# Table of work function and density of states near the Fermi level for films with (001) faces

The table lists the work function and density of states near the Fermi level of 8 films with (001) faces, calculated with LDA in CP2K 2026.2. The structures used here are those relaxed with r2SCAN.

| crystal | crystal structure | film | work function (eV) | DOS within 0.2 eV of the Fermi level (states/eV per atom) |
|---|---|---|---|---|
| YSe(001) | rock salt | 14.2 Å | 3.2 | 0.435 |
| ZrTi2N3(001) | Immm | 18.4 Å | 3.7 | 0.431 |
| TiAl2(001) | I4_1/amd | 18.1 Å | 4.4 | 0.446 |
| Zr2Cu(001) | I4/mmm | 16.6 Å | 4.3 | 1.302 |
| Ni2SiGe(001) | P2_1/m | 17.0 Å | 4.4 | 0.353 |
| Ti4VN5(001) | Immm | 14.8 Å | 3.5 | 0.483 |
| In2Ni3Sb2(001) | C2/m | 14.9 Å | 4.1 | 0.395 |
| NiSbS(001) | P2_13 | 11.7 Å | 4.8 | 0.475 |

Sorting by the work function does not give any clear pattern in the density of states near the Fermi level. Highest value of density of states near the Fermi level: Zr2Cu(001), 1.302 states/eV per atom. Lowest value: Ni2SiGe(001), 0.353 states/eV per atom.